Below you will find 9 films with (111) faces with their surface energy and net spin moment per atom, all of them computed with PBE in GPAW.

| crystal | crystal structure | film | surface energy (J/m²) | net moment per atom (μB) |
|---|---|---|---|---|
| CeB6(111) | Pm-3m | 7.1 Å | 1.56 | 0.1 |
| VPt3(111) | Cu3Au type | 9.0 Å | 1.70 | 0.2 |
| Ni(111) | fcc | 16.3 Å | 1.92 | 0.7 |
| CoPd3(111) | Cu3Au type | 4.5 Å | 1.37 | 0.8 |
| VAg3(111) | Cu3Au type | 9.5 Å | 0.95 | 0.9 |
| MnNi3(111) | Cu3Au type | 8.2 Å | 2.03 | 1.3 |
| Fe3Si(111) | Cu3Au type | 8.3 Å | 1.85 | 1.7 |
| Co(111) | Fd-3m | 9.4 Å | 2.42 | 1.8 |
| Fe(111) | bcc | 9.8 Å | 2.77 | 2.4 |

Of all the crystals here, Fe(111) has the highest surface energy (2.77 J/m²), while VAg3(111) has the lowest (0.95 J/m²). Crystals with a larger net spin moment per atom mostly have a higher surface energy as well. This does not hold for VAg3(111) and VPt3(111). Although VAg3(111) has a larger net spin moment per atom, 0.9 μB against 0.2 μB, its surface energy of 0.95 J/m² is lower than the 1.70 J/m² of VPt3(111).